# Results for crystals that contain sulfur: effective hole mass, formation energy, mean nearest-neighbour distance and density

Calculations with optB88-vdW in CP2K 2026.2 gave the effective hole mass, formation energy, mean nearest-neighbour distance and density of the 8 crystals that contain sulfur listed here.

| crystal | structure | hole mass (mₑ) | formation energy (eV/atom) | mean nearest-neighbour distance (Å) | density (g/cm³) |
|---|---|---|---|---|---|
| Au2GeS3 | Cc | 0.404 | −0.15 | 2.3111 | 6.823 |
| Zn3CdSeS3 | Cm | 0.330 | −0.85 | 2.4076 | 4.445 |
| Na2TaNbS6 | R3 | 0.965 | −1.15 | 2.4100 | 3.925 |
| Zn2Cd2SeS3 | Cm | 0.323 | −0.80 | 2.4486 | 4.595 |
| MgPbS2 | R3m | 0.735 | −1.03 | 2.5600 | 4.261 |
| TiSn2S6 | P-3m1 | 0.907 | −0.80 | 2.5641 | 3.955 |
| Pb5Te2SeS2 | I4mm | 0.343 | −0.55 | 2.9554 | 7.339 |
| Ba3GeS4 | Pm-3m | 0.568 | −1.79 | 3.1483 | 4.076 |

Crystals with a larger effective hole mass mostly had a lower density. Au2GeS3 was an exception when compared with Zn3CdSeS3. Its effective hole mass was larger, 0.404 mₑ against 0.330 mₑ, and yet its density was higher, 6.823 g/cm³ against 4.445 g/cm³. Pb5Te2SeS2 had the highest density in the table (7.339 g/cm³), and Na2TaNbS6 had the lowest density (3.925 g/cm³).